The band gaps of crystals of space group Aem2

For 13 crystals of space group Aem2, the band gaps come from calculations with HSE06@PBE in GPAW 26.7.0. The table collects them. Before these calculations, the structures had been relaxed with PBEsol. The mean atomic mass column is not computed. It is fixed by the chemical formula.

| crystal | mean atomic mass (u) | band gap (eV) |
|---|---|---|
| ZnHg2PbTe4 | 148.02 | 0.905 |
| AlIn3SbP3 | 73.27 | 0.933 |
| In2HgSe4 | 106.59 | 1.064 |
| GaInHgSe4 | 100.15 | 1.073 |
| AlGa3SbAsP2 | 61.85 | 1.145 |
| CdAg2SiSe4 | 84.01 | 1.367 |
| ZnIn2Se4 | 87.27 | 1.738 |
| Ga2CdSe4 | 81.11 | 1.791 |
| GaInP2 | 61.62 | 1.926 |
| CaIn2Se4 | 83.66 | 2.195 |
| MgCdSe2 | 73.66 | 2.368 |
| Mg2SiSnN4 | 31.43 | 2.756 |
| Al2GaInN4 | 36.82 | 2.785 |

The band gap is largest for Al2GaInN4 (2.785 eV) and smallest for ZnHg2PbTe4 (0.905 eV). As a tendency, the mean atomic mass is lower in crystals whose band gap is larger. ZnIn2Se4 and AlIn3SbP3 break the tendency. With 1.738 eV, ZnIn2Se4 has a larger band gap than AlIn3SbP3, which has 0.933 eV. Yet the mean atomic mass of ZnIn2Se4, 87.27 u, is higher than that of AlIn3SbP3, 73.27 u. The mean band gap is 1.014 eV for the 3 crystals that contain mercury, and 1.900 eV for the others.